### Density and lattice parameter a of crystals of space group P-4m2 that contain palladium

For 12 crystals of space group P-4m2 that contain palladium, we compute the density and lattice parameter a with PBE, using VASP 6.6.1, and collect the results in the table below. The mean atomic mass does not come from the calculations. It follows directly from the chemical formula.

<table>
<tr><th>crystal</th><th>mean atomic mass (u)</th><th>density (g/cm³)</th><th>a (Å)</th></tr>
<tr><td>FeNi3PdPt3</td><td>115</td><td>14.21</td><td>3.784</td></tr>
<tr><td>NiPd2PtGe2</td><td>102</td><td>11.23</td><td>3.746</td></tr>
<tr><td>Co2PdPtSi2</td><td>79</td><td>9.49</td><td>3.903</td></tr>
<tr><td>MnCoCu3Pd3</td><td>78</td><td>9.53</td><td>3.800</td></tr>
<tr><td>MnCoNi3Pd3</td><td>76</td><td>9.67</td><td>3.728</td></tr>
<tr><td>Fe2Co3Pd3</td><td>76</td><td>9.74</td><td>3.744</td></tr>
<tr><td>LiMg2In2Pd3</td><td>76</td><td>7.28</td><td>4.610</td></tr>
<tr><td>MnFe3CoPd3</td><td>75</td><td>9.18</td><td>3.752</td></tr>
<tr><td>Sc2Pd3Ru3C2</td><td>74</td><td>8.70</td><td>4.111</td></tr>
<tr><td>MnFeNi4Pd2</td><td>70</td><td>9.24</td><td>3.684</td></tr>
<tr><td>Nb4Pd3P8</td><td>63</td><td>6.75</td><td>3.594</td></tr>
<tr><td>Mn3PdN</td><td>57</td><td>7.84</td><td>3.944</td></tr>
</table>

The density does not follow the lattice parameter a in any clear way here. Of all the crystals here, LiMg2In2Pd3 shows the largest lattice parameter a, at 4.610 Å, while Nb4Pd3P8 shows the smallest lattice parameter a, at 3.594 Å. FeNi3PdPt3 and MnCoCu3Pd3 have nearly the same lattice parameter a (3.784 Å and 3.800 Å), but their densities differ clearly (14.21 g/cm³ and 9.53 g/cm³).